The table lists the density of states near the Fermi level and volume per atom of 14 crystals that contain titanium, calculated with LAK in VASP 6.6.1. The mean atomic mass is given for reference. It comes from the formula, not from the calculations.

```
crystal,structure,DOS within 0.2 eV of the Fermi level (states/eV per atom),mean atomic mass (u),volume per atom (Å³)
Ti2RuMo,Heusler,1.014,73.19,15.66
TiNbGe2,Cmmm,0.494,71.51,16.99
TiNi2Sn,Heusler,0.621,70.99,14.61
Ti7Ir,Pm-3,1.931,65.91,17.01
TiTaC2,P4/mmm,0.279,63.21,10.88
HfTiC2,R-3m,0.118,62.59,11.54
TiZn3,Cu3Au type,0.743,61.00,15.22
Hf2Ti2VN5,R-3m,0.459,57.37,10.42
Ti2AlMo,Heusler,0.642,54.67,16.48
HfTi3NbN5,I4mm,0.370,48.50,10.53
Zr3TiN4,R-3m,0.343,47.20,11.75
La2ScTiO6,Fm-3m,0.490,46.66,13.16
TiNbCl6,Fm-3m,0.730,44.18,28.68
Ca2Ti2O5,P4/mmm,0.212,28.43,12.43
```

The density of states near the Fermi level and the volume per atom tend to rise together. Where the density of states near the Fermi level is higher, the volume per atom is mostly larger. One exception is Hf2Ti2VN5 against Ca2Ti2O5: Hf2Ti2VN5 has the higher density of states near the Fermi level (0.459 states/eV per atom against 0.212 states/eV per atom), yet its volume per atom is smaller (10.42 Å³ against 12.43 Å³). TiZn3 and TiNbCl6 have nearly the same density of states near the Fermi level (0.743 states/eV per atom and 0.730 states/eV per atom) but clearly different volumes per atom (15.22 Å³ and 28.68 Å³).